# Minimum direct gap and volume per atom of crystals of three elements

The table lists the minimum direct gap and volume per atom of 17 crystals of three elements, calculated with r2SCAN in VASP. No calculation is required for the mean atomic mass, which is fixed by the formula.

```
crystal                   minimum direct gap (eV)  mean atomic mass (u)  volume per atom (Å³)
ZrZnN2 (P3m1)                               3.102                 46.15                12.311
Sc3GaN4 (Pm)                                1.812                 32.58                12.927
AlIn3As4 (Cm)                               0.626                 83.89                26.959
InAlSb2 (P-4m2)                             0.928                 96.33                32.218
HgPbSe2 (I4/mcm)                            0.385                141.43                25.696
GaAlN2 (Pm)                                 3.418                 31.18                10.911
KCaI3 (cubic perovskite)                    4.233                 91.98                46.468
Cs3NiF5 (P4/mbm)                            1.922                 61.38                22.093
Sc4InN5 (R-3m)                              1.795                 36.47                11.713
YScN2 (P4/nmm)                              0.462                 40.47                13.172
B3Sb2As (P3m1)                              1.166                 58.48                16.702
MgTiN2 (R-3m)                               1.741                 25.05                 9.770
KAlO2 (Fd-3m)                               3.728                 24.52                15.877
ZrSnO4 (Cmmm)                               2.810                 45.66                12.559
HfSeS (R3m)                                 0.624                 96.51                24.402
Hf3Si3N8 (Imm2)                             2.545                 52.27                11.112
Zn5HgS6 (P3m1)                              1.397                 59.99                20.540
```

The volume per atom ranges from 9.770 Å³ for MgTiN2 to 46.468 Å³ for KCaI3. In general, a larger volume per atom goes with a higher mean atomic mass in this table, although the relation does not hold for every pair. One deviation is found for KAlO2 and Hf3Si3N8. The volume per atom is 15.877 Å³ for KAlO2 and 11.112 Å³ for Hf3Si3N8, while the mean atomic mass is 24.52 u and 52.27 u, so the mean atomic mass of KAlO2 is lower despite its larger volume per atom.